Given below are formation energy and mean nearest-neighbour distance of 13 crystals of space group Pm, as calculated with PET-OMat-S using UPET.

```
crystal        formation energy (eV/atom)  mean nearest-neighbour distance (Å)
MgZn3S4                             −0.96                                 2.37
Zr4Pd3PtGe4                         −0.93                                 2.64
Ni2PdIrSi4                          −0.53                                 2.35
Al2Ga2As3P                          −0.43                                 2.44
Mn3WAs2P2                           −0.35                                 2.37
Al2InBP4                            −0.28                                 2.23
Zr2CoCu                             −0.25                                 2.67
AlGaIn2Sb2As2                       −0.18                                 2.61
Si3GePb2N8                          −0.10                                 1.82
GaIn2TlSb4                          −0.05                                 2.80
Ni3Au3Sn2                           −0.05                                 2.64
GaInAsN                             −0.03                                 2.19
NiCu3Sb3As5                          0.01                                 2.48
```

In this table, the mean nearest-neighbour distance does not follow the formation energy in any clear way. The formation energy ranges from −0.96 eV/atom for MgZn3S4 to 0.01 eV/atom for NiCu3Sb3As5. Averaged over the 3 crystals that contain antimony, the formation energy is −0.07 eV/atom. Over the remaining crystals it is −0.39 eV/atom.